Using TPSS as implemented in VASP, we obtain the band gaps of 7 crystals that contain tin, shown in the table. The structures come from a prior relaxation with PBE. Unlike the other columns, the mean atomic mass comes directly from the formula rather than from the calculations.

| crystal | structure | mean atomic mass (u) | band gap (eV) |
|---|---|---|---|
| NaAgSn | P6_3/mmc | 83.19 | 0.0 |
| GeSnPb4C2 | P3m1 | 130.52 | 0.0 |
| HfTiSn2O6 | Pmm2 | 55.98 | 1.6 |
| BaSrZrSnO6 | Pmmm | 53.09 | 3.4 |
| SnSiO4 | P2_1 | 35.13 | 3.0 |
| Si2GeSn3N8 | C2 | 42.64 | 0.9 |
| AgPdSn8 | C222 | 116.40 | 0.0 |

Separating the 3 crystals that contain oxygen from the rest gives mean values of band gap of 2.7 eV and 0.2 eV, respectively. A larger band gap largely goes together with a lower mean atomic mass, though not for every pair of crystals. Compared with Si2GeSn3N8, HfTiSn2O6 has a larger band gap (1.6 eV against 0.9 eV) but a higher mean atomic mass (55.98 u against 42.64 u), contrary to the trend.